A table of surface energy and mean nearest-neighbour distance for films that contain copper

The table below lists the surface energy and mean nearest-neighbour distance of 17 films that contain copper. All values were calculated with WC using SIESTA 5.4.2.

```
crystal            crystal structure    film  surface energy (J/m²)  mean nearest-neighbour distance (Å)
SrCuSb(11-20)               P6_3/mmc   8.9 Å                   1.00                                 2.75
CuSn4(110)                      Ccce   8.3 Å                   0.61                                 2.68
CuBi(11-20)                NiAs type   6.6 Å                   0.86                                 2.67
CuAuSn2(10-10)                 P-3m1  11.0 Å                   0.97                                 2.66
Cu2SnTe3(010)                   Imm2  12.9 Å                   0.40                                 2.58
Cu3Au(111)                Cu3Au type   8.6 Å                   1.64                                 2.58
Cu3Sn(100)                      Pmmn   4.3 Å                   1.36                                 2.57
Al4CuPt(100)                    I422   9.1 Å                   1.61                                 2.51
NiCu2(110)                      Immm  10.2 Å                   2.21                                 2.45
TlCuSe2(110)                   I-42d   8.3 Å                   0.37                                 2.45
NiCu(001)                     P4/nmm   7.0 Å                   2.20                                 2.45
GaCuSe2(110)                   I-42d   5.9 Å                   0.43                                 2.39
ZrCuSiP(100)                  P4/nmm   3.6 Å                   1.92                                 2.39
CuInS2(110)                    I-42d   7.9 Å                   0.55                                 2.31
ZnCu2GeSe2S2(010)             Pmn2_1  13.2 Å                   0.25                                 2.29
LiCuO2(100)                     C2/m  12.5 Å                   0.45                                 1.90
CuO(101)                    P4_2/mmc   7.7 Å                   0.96                                 1.87
```

Of all the crystals listed, SrCuSb(11-20) has the largest mean nearest-neighbour distance, at 2.75 Å. The smallest mean nearest-neighbour distance belongs to CuO(101), at 1.87 Å. The surface energy and the mean nearest-neighbour distance seem to vary independently of each other in this table. CuAuSn2(10-10) and CuO(101) have nearly the same surface energy (0.97 J/m² and 0.96 J/m²), but clearly different mean nearest-neighbour distances: 2.66 Å and 1.87 Å.